# Crystals of 5 elements: volume per atom, shear modulus and transverse speed of sound

Below you will find 14 crystals of 5 elements, each with its volume per atom, shear modulus and transverse speed of sound as calculated in UPET with PET-OMat-S. One caution: a calculation of this kind does not show that a crystal can be made. Some of the ones here exist only on paper.

```
crystal         structure  volume per atom (Å³)  shear modulus (GPa)  transverse speed of sound (km/s)
ZrHf2TiVN5           Imm2                  10.9                   98                             3.232
Mn2Fe2Co10NiPd     I4/mmm                  11.4                   78                             2.962
MnFeCo2Ni2Pt2        Pmmm                  12.5                   93                             2.753
HfMn3Fe3Si5Ge          P1                  12.7                  104                             3.785
Co2Cu3IrWMo            Pm                  12.9                   66                             2.297
Ni3PdPt2SiGe2          Pm                  13.7                   43                             1.938
Ti3Co2PtSi2Ge        Amm2                  14.0                   82                             3.259
Ni2PtRuSi2Ge2          P1                  14.2                   61                             2.606
Ni2PtRuSi2Ge2          Pm                  14.2                   56                             2.493
Al2Ga2SbAs2P         Ama2                  24.4                   37                             2.977
K2NaAlAsP            Ima2                  27.0                   15                             2.510
K4Na2Al2As3P           Cm                  27.5                   15                             2.395
Ba4Y2ScAlSe10          Cm                  30.5                   16                             1.818
AlIn3Cu2Au2Te8         C2                  31.9                   17                             1.643
```

Although HfMn3Fe3Si5Ge and Co2Cu3IrWMo hardly differ in volume per atom (12.7 Å³, 12.9 Å³), they differ clearly in shear modulus (104 GPa, 66 GPa). The volume per atom and the shear modulus mostly move in opposite directions here, with a larger volume per atom usually meaning a lower shear modulus. Compare AlIn3Cu2Au2Te8 with K2NaAlAsP: the volume per atom is 31.9 Å³ for AlIn3Cu2Au2Te8 and 27.0 Å³ for K2NaAlAsP, so AlIn3Cu2Au2Te8 has the larger volume per atom. Even so, its shear modulus of 17 GPa is higher than the 15 GPa of K2NaAlAsP.